## Table of change in volume per atom and distance to the site's neighbours for fluorine-doped crystals that contain oxygen

SevenNet was used to calculate the change in volume per atom and distance to the site's neighbours of 11 fluorine-doped crystals that contain oxygen with SevenNet-l3i5, and the results were entered in the table.

```json
[
  {"crystal": "Al3GaO6", "crystal structure": "Cm", "defect": "F-doped, cell of 30 atoms", "change in volume (%)": 2.61, "mean distance to neighbours (Å)": 2.092},
  {"crystal": "GaCuO2", "crystal structure": "P6_3/mmc", "defect": "F-doped, cell of 32 atoms", "change in volume (%)": 1.13, "mean distance to neighbours (Å)": 2.126},
  {"crystal": "CsAlO2", "crystal structure": "Fd-3m", "defect": "F-doped, cell of 32 atoms", "change in volume (%)": 0.78, "mean distance to neighbours (Å)": 1.931},
  {"crystal": "La2O3", "crystal structure": "P-3m1", "defect": "F-doped, cell of 30 atoms", "change in volume (%)": 0.26, "mean distance to neighbours (Å)": 2.514},
  {"crystal": "WO3", "crystal structure": "ReO3 type", "defect": "F-doped, cell of 32 atoms", "change in volume (%)": 0.55, "mean distance to neighbours (Å)": 2.028},
  {"crystal": "K2O", "crystal structure": "antifluorite", "defect": "F-doped, cell of 24 atoms", "change in volume (%)": 0.45, "mean distance to neighbours (Å)": 2.901},
  {"crystal": "Mg3Zn2CdO6", "crystal structure": "P3m1", "defect": "F-doped, cell of 36 atoms", "change in volume (%)": 1.78, "mean distance to neighbours (Å)": 2.366},
  {"crystal": "In2O3", "crystal structure": "Ia-3", "defect": "F-doped, cell of 40 atoms", "change in volume (%)": 1.17, "mean distance to neighbours (Å)": 2.376},
  {"crystal": "LiTiO2", "crystal structure": "P4/mmm", "defect": "F-doped, cell of 32 atoms", "change in volume (%)": 0.79, "mean distance to neighbours (Å)": 2.153},
  {"crystal": "Mg3Zn2O5", "crystal structure": "R-3m", "defect": "F-doped, cell of 40 atoms", "change in volume (%)": 1.71, "mean distance to neighbours (Å)": 2.270},
  {"crystal": "TiO2", "crystal structure": "P3_121", "defect": "F-doped, cell of 27 atoms", "change in volume (%)": 0.48, "mean distance to neighbours (Å)": 1.968}
]
```

The largest distance to the site's neighbours was calculated for F-doped K2O, at 2.901 Å, and the smallest distance to the site's neighbours for F-doped CsAlO2, at 1.931 Å. Sorting the crystals by change in volume per atom left their values of distance to the site's neighbours without any clear pattern.